Calculations with PBE, run in GPAW 26.7.0, supply the minimum direct gaps of the 12 crystals of space group P4/mmm in the table. All calculations start from structures that PBEsol had already relaxed. We derive the mean atomic mass from the formula rather than from the calculations.

| crystal | mean atomic mass (u) | minimum direct gap (eV) |
|---|---|---|
| SnPb3Te4 | 156 | 0.28 |
| BaHf2PbO6 | 80 | 3.63 |
| HfSn2Pb3O9 | 79 | 2.56 |
| Ba3ZrHf2O9 | 67 | 3.56 |
| Sr2HfPbO6 | 66 | 1.41 |
| BaZr2PbO6 | 62 | 3.50 |
| Zr2SnPbO6 | 60 | 2.04 |
| Rb4NiPtH4 | 60 | 0.25 |
| MgSn2PbO6 | 56 | 2.74 |
| BaTi2PbO6 | 54 | 1.98 |
| NbInGe2O6 | 45 | 1.65 |
| Ca2SO | 32 | 2.30 |

Across the table, the minimum direct gap and the mean atomic mass appear unrelated. Of the crystals in the table, 4 contain barium. Their mean minimum direct gap is 3.17 eV, against 1.65 eV for the remainder. BaHf2PbO6 has the largest minimum direct gap in the table, 3.63 eV, and Rb4NiPtH4 the smallest, 0.25 eV. Down one group of the periodic table, with only one element changing, the minimum direct gap rises at each step: BaTi2PbO6 1.98 eV, BaZr2PbO6 3.50 eV, BaHf2PbO6 3.63 eV.